This table lists the maximum gap near the Fermi level and defect formation energy of 13 point defects in crystals that contain silicon. All values were calculated with PBEsol in GPAW.

```
crystal     crystal structure                                                                                      defect  max. gap near the Fermi level (eV)  defect formation energy (eV)
SiC                    P6_3mc                                                           Si interstitial, cell of 33 atoms                                 0.3                           9.1
SiO2                     Pnnm                   O interstitial, +0.8% biaxial strain in the (100) plane, cell of 25 atoms                                 5.2                           5.2
BaSi6N8O                 Imm2                                                           Si interstitial, cell of 33 atoms                                 1.1                           4.2
SnSiO4                   Cmmm  O vacancy (next to 1 Si and 2 Sn), +1% biaxial strain in the (001) plane, cell of 23 atoms                                 2.2                           3.8
Si3SnO8                    C2                                                   O vacancy (site 4 of 4), cell of 23 atoms                                 3.8                           3.5
Si3Ge5                   Pmm2                                                           Si interstitial, cell of 33 atoms                                 0.4                           3.4
Ge2SiN4                  Imma                                         N vacancy (next to 2 Ge and 2 Si), cell of 27 atoms                                 1.3                           3.1
MgSiP2                  I-42d                                                                 P vacancy, cell of 31 atoms                                 0.4                           2.9
Si2GeN4                    Pm                                           Ge-on-Si antisite (site 3 of 4), cell of 28 atoms                                 3.6                           2.3
SiGe4SnN8                  Pm                                                           Cu interstitial, cell of 29 atoms                                 0.9                           2.2
Zr2HfSiO8                 I-4                                                            O interstitial, cell of 25 atoms                                 4.0                           2.1
SiPb2Se4               P2_1/c                                                  Se vacancy (site 4 of 4), cell of 27 atoms                                 1.1                           1.9
Si3Ge2SnN8                 C2                                                         Si-on-Ge antisite, cell of 28 atoms                                 2.4                          -2.2
```

The maximum gap near the Fermi level spans a range from 0.3 eV for the Si interstitial in SiC to 5.2 eV for the O interstitial in SiO2. There is no clear link between the maximum gap near the Fermi level and the defect formation energy here. The 5 crystals that contain oxygen have a mean maximum gap near the Fermi level of 3.3 eV. For the others the mean is 1.3 eV.

Each defect is neutral. Its energy is counted for atoms exchanged with the pure elements.